**Computed mean nearest-neighbour distance and density for crystals of space group R3**

This entry gives the calculated mean nearest-neighbour distance and density for 14 crystals of space group R3, obtained with PET-MAD-S 1.6 in UPET. The formula gives the mean atomic mass directly. It is not an outcome of the calculations.

| crystal | mean nearest-neighbour distance (Å) | density (g/cm³) | mean atomic mass (u) |
|---|---|---|---|
| Pd4SiSn3 | 2.566 | 9.41 | 101 |
| W2MoN3 | 1.974 | 11.81 | 84 |
| AlGa5As6 | 2.455 | 5.00 | 69 |
| Ga2In2As3F3 | 2.286 | 4.87 | 65 |
| Ga2InP3 | 2.390 | 4.37 | 58 |
| Zn3SeS2 | 2.354 | 4.55 | 57 |
| Ga2In2P3F3 | 2.230 | 4.20 | 52 |
| ScIn3O6 | 2.105 | 6.46 | 49 |
| Ga2In2N3F3 | 1.978 | 5.71 | 47 |
| GaInO3 | 1.998 | 6.70 | 47 |
| Sc2AlBiO6 | 2.007 | 6.07 | 42 |
| Li2VBiO6 | 1.911 | 5.61 | 37 |
| AlGa3O6 | 1.902 | 5.89 | 33 |
| Ga2BN3 | 1.712 | 5.69 | 32 |

The mean nearest-neighbour distance and the mean atomic mass mostly rise together: a larger mean nearest-neighbour distance usually comes with a higher mean atomic mass. Ga2In2P3F3 runs against this trend. Its mean nearest-neighbour distance is larger than that of W2MoN3 (2.230 Å against 1.974 Å), yet its mean atomic mass is lower (52 u against 84 u).